### Worked example: density of states near the Fermi level and volume per atom of crystals that contain selenium

The values in the table are not measured but calculated: density of states near the Fermi level and volume per atom for 13 crystals that contain selenium, obtained with PBEsol in VASP.

| crystal | structure | DOS within 0.2 eV of the Fermi level (states/eV per atom) | volume per atom (Å³) |
|---|---|---|---|
| MnCu2SnSe4 | I-42m | 0.21 | 22.9 |
| Sr2ZrTiSe6 | P4/mmm | 0.27 | 26.2 |
| TlAgSe2 | R3m | 0.28 | 28.4 |
| VBeAg2Se4 | I-4 | 0.33 | 22.0 |
| GaSbTe2Se | Imm2 | 0.35 | 26.5 |
| TaInSe2 | P-6m2 | 0.38 | 23.0 |
| GaAgTeSe | Pm | 0.38 | 22.2 |
| GaIn3Se4 | Cmmm | 0.38 | 23.6 |
| InAuSeS | R3m | 0.47 | 20.3 |
| Ga2NiSe2S2 | C2 | 0.53 | 21.0 |
| Cu4HgSe2S3 | Cm | 0.76 | 19.2 |
| Cu5SeS4 | R3m | 0.77 | 17.4 |
| CoSe | NiAs type | 0.92 | 13.9 |

If we order the crystals by volume per atom, the density of states near the Fermi level mostly falls along the list. Not every pair follows this. Although GaSbTe2Se has a larger volume per atom than MnCu2SnSe4 (26.5 Å³ against 22.9 Å³), its density of states near the Fermi level is higher (0.35 states/eV per atom against 0.21 states/eV per atom).

The trend also fails for TaInSe2 and VBeAg2Se4: TaInSe2 has the larger volume per atom of the two (23.0 Å³ against 22.0 Å³), but its density of states near the Fermi level is higher, 0.38 states/eV per atom compared with 0.33 states/eV per atom for VBeAg2Se4. A mean density of states near the Fermi level of 0.63 states/eV per atom is found for the 4 crystals that contain sulfur, and one of 0.39 states/eV per atom for the rest. Of the crystals in the table, CoSe has the highest density of states near the Fermi level, 0.92 states/eV per atom, and MnCu2SnSe4 the lowest, 0.21 states/eV per atom. Whether all of these crystals can be made is not something such calculations reveal. Some have only been studied on paper.